For this exercise we took 10 crystals that contain oxygen and calculated their formation energy and mean nearest-neighbour distance with MACE-MPA-0+D3(BJ), using MACE. The results are in the table.

| crystal | formation energy (eV/atom) | mean nearest-neighbour distance (Å) |
|---|---|---|
| Lu2SO2 (Ima2) | -3.26 | 2.2850 |
| KLaTi2O6 (P4/mmm) | -3.29 | 2.1019 |
| Na2TaNbO6 (R3) | -2.74 | 2.0185 |
| LaTiAl2O6 (I-42m) | -3.19 | 1.9684 |
| HfTiO4 (Pmc2_1) | -3.34 | 1.9149 |
| LiGaO2 (P4_12_12) | -2.21 | 1.8713 |
| SeO3 (Pnma) | -0.31 | 1.8520 |
| CdO2 (Pa-3) | -0.76 | 1.7751 |
| GeO2 (P3_221) | -1.83 | 1.7588 |
| SiGeO4 (P312) | -2.37 | 1.6537 |

When we sorted the crystals by mean nearest-neighbour distance, the formation energy mostly went the other way: where the mean nearest-neighbour distance was larger, the formation energy was usually lower. The trend did not hold for every pair. SeO3 had the larger mean nearest-neighbour distance (1.8520 Å against 1.6537 Å), yet its formation energy (-0.31 eV/atom) was higher than that of SiGeO4 (-2.37 eV/atom).